We calculated the net spin moments per atom of 15 crystals of space group P-4m2. The method was PBE. The calculations ran in Quantum ESPRESSO. The column with the mean atomic mass needs no calculation. The formula determines it.

| crystal | mean atomic mass (u) | net moment per atom (μB) |
|---|---|---|
| MnFeNi3Pt3 | 109.0 | 1.25 |
| La2MnRuSi2 | 81.7 | 0.36 |
| HfTi2TaO8 | 48.6 | 0.08 |
| Zr2TiNbO8 | 37.6 | 0.00 |
| MnCoPd3Pt3 | 127.3 | 0.99 |
| HfMo2SnO8 | 51.4 | 0.33 |
| V3C2F | 32.6 | 0.31 |
| TiAlAs2 | 56.2 | 0.23 |
| Li2FeTe2 | 65.0 | 0.80 |
| RbScCuN2 | 44.4 | 0.13 |
| Ti3VO8 | 26.9 | 0.08 |
| Fe2Ni3Au3 | 109.8 | 1.03 |
| Mg3MnTe4 | 79.8 | 0.00 |
| Zn5CuO6 | 40.5 | 0.08 |
| MnCoNi3Pd3 | 76.2 | 1.13 |

Take the 3 crystals that contain nickel. Their net spin moments per atom average 1.14 μB. The remaining crystals average 0.28 μB. The net spin moment per atom and the mean atomic mass tend to rise together. There may be exceptions. Not every pair follows the trend. For V3C2F, the net spin moment per atom is 0.31 μB and the mean atomic mass is 32.6 u. For Mg3MnTe4, they are 0.00 μB and 79.8 u. So V3C2F has the larger net spin moment per atom but the lower mean atomic mass.